UPET was used to calculate bulk modulus, mean nearest-neighbour distance and shear modulus at the PET-OMAD-S level for 16 crystals of space group P1, and the table reports the values obtained.

| crystal | bulk modulus (GPa) | mean nearest-neighbour distance (Å) | shear modulus (GPa) |
|---|---|---|---|
| YAlGaN3 | 161.19 | 1.9635 | 68 |
| Cd2SiGeAsP3 | 72.81 | 2.3472 | 34 |
| AlGaIn4P6 | 69.64 | 2.4383 | 33 |
| Al2GaIn3P6 | 72.79 | 2.4043 | 34 |
| GePbBi2Te5 | 29.35 | 2.9535 | 16 |
| TaNbV2O10 | 137.97 | 1.7765 | 35 |
| Mg4HfSi2SnN8 | 142.22 | 1.9050 | 72 |
| Y2Sc6AlInN10 | 182.29 | 2.1771 | 124 |
| Cs8Mg4SbAs3I4 | 11.83 | 3.0847 | 5 |
| AlIn4SbAs3P | 55.20 | 2.5303 | 26 |
| AlAgSiTeSe3 | 35.76 | 2.3972 | 20 |
| LiZnPTe3Se | 19.78 | 2.4219 | 9 |
| SiGeSnPb2C3 | 95.91 | 2.0986 | 56 |
| Cd2SiGeAs3P | 65.19 | 2.3813 | 31 |
| In4B2As5P | 71.07 | 2.2362 | 37 |
| CuAg3Ge2S6 | 64.36 | 2.2893 | 17 |

Of all entries, Cs8Mg4SbAs3I4 has the largest mean nearest-neighbour distance, 3.0847 Å, and TaNbV2O10 the smallest, 1.7765 Å. Crystals with a larger mean nearest-neighbour distance mostly have a lower bulk modulus. Compare Al2GaIn3P6 (mean nearest-neighbour distance 2.4043 Å, bulk modulus 72.79 GPa) with CuAg3Ge2S6 (mean nearest-neighbour distance 2.2893 Å, bulk modulus 64.36 GPa). Here the crystal with the larger mean nearest-neighbour distance has the higher bulk modulus. AlGaIn4P6 and AlAgSiTeSe3 also run counter to the tendency. Of the two, AlGaIn4P6 has the larger mean nearest-neighbour distance (2.4383 Å versus 2.3972 Å), while its bulk modulus is higher (69.64 GPa versus 35.76 GPa).